### Calculated values of lattice parameter a and density of states near the Fermi level for crystals of space group P-6m2 that contain sulfur

The table lists the lattice parameter a and density of states near the Fermi level of 13 crystals of space group P-6m2 that contain sulfur, which we calculate with PBE+D3(BJ) in GPAW.

```
crystal,a (Å),DOS within 0.2 eV of the Fermi level (states/eV per atom)
NaGaS2,3.673,0.62
HfTeS,3.616,0.50
LiGaSeS,3.553,0.40
ReSnS4,3.410,0.38
NbInS4,3.400,0.97
NbGaS4,3.378,1.01
WSnSe2S2,3.305,0.29
TiNbS4,3.304,0.52
VWTe2S2,3.264,0.39
PtMoS4,3.247,0.53
TaMoS4,3.228,0.39
NbMnS4,3.200,0.70
VMoS4,3.147,0.30
```

WSnSe2S2 gives the lowest density of states near the Fermi level we find in this table, 0.29 states/eV per atom, while NbGaS4 gives the highest density of states near the Fermi level, 1.01 states/eV per atom. No clear tendency connects density of states near the Fermi level and lattice parameter a in the table.